### Calculated maximum gap near the Fermi level and maximum atomic spin moment of point defects in crystals that contain carbon

For 14 point defects in crystals that contain carbon, the table reports the maximum gap near the Fermi level and maximum atomic spin moment as calculated with PBE in CP2K. A separate method, PBEsol, supplies the relaxed crystal structures used here.

| crystal | crystal structure | defect | max. gap near the Fermi level (eV) | max. spin moment of an atom (μB) |
|---|---|---|---|---|
| CaCO3 | R-3c | 25% Al | 3.998 | 0.35 |
| Si3CO8 | C2 | H interstitial, cell of 25 atoms | 2.751 | 0.75 |
| KLaC4 | C2 | La vacancy, cell of 23 atoms | 2.172 | 0.19 |
| Sr2CN2Cl2 | C2/m | 12.5% S | 2.121 | 0.38 |
| C | I4_1/amd | C vacancy, −1% biaxial strain in the (001) plane, cell of 31 atoms | 1.927 | 0.46 |
| GeSiC2 | P3m1 | H interstitial, cell of 37 atoms | 1.875 | 0.55 |
| ZnCdC4S4N4 | I-4 | C vacancy, cell of 27 atoms | 0.820 | 1.14 |
| ZrSiC2 | P6_3mc | 25% Sc, +1% biaxial strain in the (0001) plane | 0.718 | 0.57 |
| SnC | P6_3mc | 6.25% V, +0.8% biaxial strain in the (0001) plane | 0.690 | 1.11 |
| GeSnC2 | – | Ge vacancy, sheet, cell of 31 atoms | 0.652 | 1.18 |
| TiSi3C4 | Pmm2 | Si vacancy (site 2 of 2), cell of 31 atoms | 0.399 | 0.76 |
| SiC | Amm2 | V-doped, +3% biaxial strain in the (001) plane, cell of 32 atoms | 0.391 | 1.17 |
| SiC3 | R3m | N-doped, −0.75% biaxial strain in the (0001) plane, cell of 28 atoms | 0.384 | 0.64 |
| Si4SnC5 | P3m1 | C interstitial, cell of 31 atoms | 0.263 | 0.80 |

As a rule, the maximum atomic spin moment is smaller where the maximum gap near the Fermi level is larger, with some exceptions. Against the trend, the maximum atomic spin moment of the C vacancy in ZnCdC4S4N4 is larger than that of N-doped SiC3, 1.14 μB against 0.64 μB, although its maximum gap near the Fermi level is larger, 0.820 eV against 0.384 eV. No crystal here exceeds the Ge vacancy in GeSnC2 in maximum atomic spin moment (1.18 μB), and none falls below the La vacancy in KLaC4 (0.19 μB).